**Calculated distance to the site's neighbours, density of states near the Fermi level and change in volume per atom of point defects in crystals that contain germanium**

Calculations with r2SCAN in VASP gave the distance to the site's neighbours, density of states near the Fermi level and change in volume per atom of 9 point defects in crystals that contain germanium, which are listed in the table.

| crystal | crystal structure | defect | mean distance to neighbours (Å) | DOS within 0.4 eV of the Fermi level (states/eV per atom) | change in volume (%) |
|---|---|---|---|---|---|
| Pd2SiGe | Pmc2_1 | 12.5% Bi | 2.7955 | 0.286 | 2.78 |
| Si4GeSn3 | P-43m | 25% Ga | 2.5848 | 0.315 | 1.48 |
| Si8Ge7C | Amm2 | 7.14% Sb | 2.5498 | 0.067 | 1.42 |
| LaAl2Ge2 | P-3m1 | Cd-doped, cell of 30 atoms | 2.6908 | 0.333 | 1.07 |
| Li2AuGe | F-43m | Ag-doped, cell of 32 atoms | 2.6833 | 0.240 | 0.34 |
| TiSiGe | Imm2 | 11.1% Al | 2.7715 | 0.487 | 0.24 |
| Nb3Ge | Pm-3n | 12.5% Ga | 2.8936 | 1.049 | 0.09 |
| Pt2SiGe | Pmn2_1 | 25% Ga | 2.6791 | 0.224 | -0.68 |
| SiGe5Sn4 | R3m | 20% N | 2.3940 | 0.228 | -6.96 |

A higher density of states near the Fermi level tended to go with a larger distance to the site's neighbours. Si4GeSn3 with 25% Ga and Ag-doped Li2AuGe went against this tendency. Si4GeSn3 with 25% Ga had the higher density of states near the Fermi level (0.315 states/eV per atom against 0.240 states/eV per atom), yet its distance to the site's neighbours (2.5848 Å) was smaller than that of Ag-doped Li2AuGe (2.6833 Å). A further departure was recorded for Cd-doped LaAl2Ge2 relative to Pd2SiGe with 12.5% Bi. Its density of states near the Fermi level was higher (0.333 states/eV per atom against 0.286 states/eV per atom), and its distance to the site's neighbours was nevertheless smaller (2.6908 Å against 2.7955 Å). Averaged over the 6 crystals that contain silicon, the density of states near the Fermi level was 0.268 states/eV per atom, against 0.541 states/eV per atom for the rest. The density of states near the Fermi level was highest for Nb3Ge with 12.5% Ga, with 1.049 states/eV per atom, and lowest for Si8Ge7C with 7.14% Sb, with 0.067 states/eV per atom.